### Crystals of space group R3m that contain sulfur: formation energy, density of states near the Fermi level and lattice parameter a

This table contains formation energy, density of states near the Fermi level and lattice parameter a of 14 crystals of space group R3m that contain sulfur. The values come from PBE+D3(BJ) calculations run in VASP. Unlike the other columns, the mean atomic mass does not come from the calculations but from the formula.

\begin{tabular}{lrrrr}
\hline
crystal & mean atomic mass (u) & formation energy (eV/atom) & DOS within 0.2 eV of the Fermi level (states/eV per atom) & a (Å) \\
\hline
GaAuTeS & 106.59 & -0.21 & 0.119 & 4.192 \\
GaSb3Te5S & 110.51 & -0.15 & 0.164 & 4.139 \\
ZnSnPbS4 & 74.22 & -0.48 & 0.277 & 3.808 \\
Pt2TeS & 137.46 & -0.28 & 0.530 & 3.757 \\
ZnGePbS4 & 67.64 & -0.36 & 0.360 & 3.661 \\
ZnSiPbS4 & 61.27 & -0.44 & 0.257 & 3.547 \\
ZnSiCS & 34.38 & 0.26 & 0.225 & 3.474 \\
ZnSiS3 & 37.93 & -0.56 & 0.236 & 3.442 \\
Nb2SeS3 & 60.16 & -1.09 & 0.877 & 3.329 \\
TiReSe2S2 & 76.02 & -0.72 & 0.691 & 3.325 \\
NbMoSe2S2 & 68.49 & -0.91 & 0.450 & 3.291 \\
TaWS4 & 82.17 & -1.05 & 0.377 & 3.230 \\
ReWS4 & 83.05 & -0.65 & 0.654 & 3.164 \\
Re2SeS3 & 91.26 & -0.31 & 0.803 & 3.145 \\
\hline
\end{tabular}

The data show a tendency for lattice parameter a to decrease as density of states near the Fermi level increases: entries with a higher density of states near the Fermi level mostly have a smaller lattice parameter a. Compared with ZnSiS3, Pt2TeS has a higher density of states near the Fermi level (0.530 states/eV per atom against 0.236 states/eV per atom) but a larger lattice parameter a (3.757 Å against 3.442 Å), contrary to the tendency. Likewise, ZnSnPbS4 has a higher density of states near the Fermi level than ZnSiCS (0.277 states/eV per atom against 0.225 states/eV per atom) and yet a lattice parameter a that is larger (3.808 Å against 3.474 Å). Replacing one element by the next member of its group does not shift the density of states near the Fermi level consistently: ZnSiPbS4 0.257 states/eV per atom, ZnGePbS4 0.360 states/eV per atom, ZnSnPbS4 0.277 states/eV per atom.